Crystals that contain sulfur: extinction coefficient at 193 nm, refractive index at 193 nm and refractive index at 589 nm

The table below contains 6 crystals that contain sulfur. For each of them it gives the extinction coefficient at 193 nm, refractive index at 193 nm and refractive index at 589 nm, which were calculated with r2SCAN (shifted to the r2SCAN0 gap) using VASP 6.6.1.

```
crystal             extinction coefficient at 193 nm  refractive index at 193 nm  refractive index at 589 nm
CaAu2SiS4 (I222)                                1.63                        2.56                       2.360
Ca2AgAu3Si2S8 (P2)                              1.65                        2.65                       2.358
CaAgAuSiS4 (C2)                                 1.59                        2.75                       2.364
CaAg2SiS4 (I222)                                1.32                        2.78                       2.350
Ca2Ag3AuSi2S8 (P2)                              1.32                        2.80                       2.393
AgGaS2 (I-42d)                                  1.07                        2.90                       2.368
```

Of all crystals in the table, AgGaS2 has the highest refractive index at 193 nm (2.90) and CaAu2SiS4 the lowest (2.56). Crystals with a higher extinction coefficient at 193 nm mostly have a lower refractive index at 193 nm, though not in every case. Compare Ca2AgAu3Si2S8 with CaAu2SiS4. Although Ca2AgAu3Si2S8 has the higher extinction coefficient at 193 nm (1.65, against 1.63 for CaAu2SiS4), its refractive index at 193 nm of 2.65 is higher than the 2.56 of CaAu2SiS4.

Not every crystal here is known to be makeable. Calculations like these cannot settle that, and some of the crystals exist only on paper.